For 11 point defects in crystals that contain gallium, the distance to the site's neighbours and maximum atomic spin moment were calculated with r2SCAN, using the unnamed plane-wave code, and are collected in the following table.

```
crystal     crystal structure                                                               defect  mean distance to neighbours (Å)  max. spin moment of an atom (μB)
GaSb              zinc blende                                                             12.5% Ta                             2.72                              1.22
GaCuSe2                 I-42d                                           Nb-doped, cell of 40 atoms                             2.53                              1.32
Ga2Ag2Te3S                 C2                                           As-doped, cell of 32 atoms                             2.52                              0.27
GaFe3                   Fm-3m                                           Co-doped, cell of 32 atoms                             2.48                              2.75
AlGa2InAs4                R3m                                           Ru-doped, cell of 48 atoms                             2.39                              0.55
LaGaS2O                  Pbcm                                           As-doped, cell of 40 atoms                             2.33                              0.30
GaN                     I-4m2  Ge-doped, −2.4% biaxial strain in the (001) plane, cell of 32 atoms                             2.25                              0.14
YGaO3                  P6_3cm                                            P-doped, cell of 30 atoms                             2.16                              0.30
Al3GaO6                    Cm                                           Cd-doped, cell of 40 atoms                             2.06                              0.38
Ga3AlN4                    Cm                                           Fe-doped, cell of 32 atoms                             1.96                              3.60
GaInO3               P6_3/mmc                                           Co-doped, cell of 40 atoms                             1.95                              2.96
```

When the crystals are compared by distance to the site's neighbours and by maximum atomic spin moment, no clear connection between the two is found. For the 4 crystals that contain oxygen, the mean distance to the site's neighbours is 2.12 Å. For the remaining ones, it is 2.41 Å.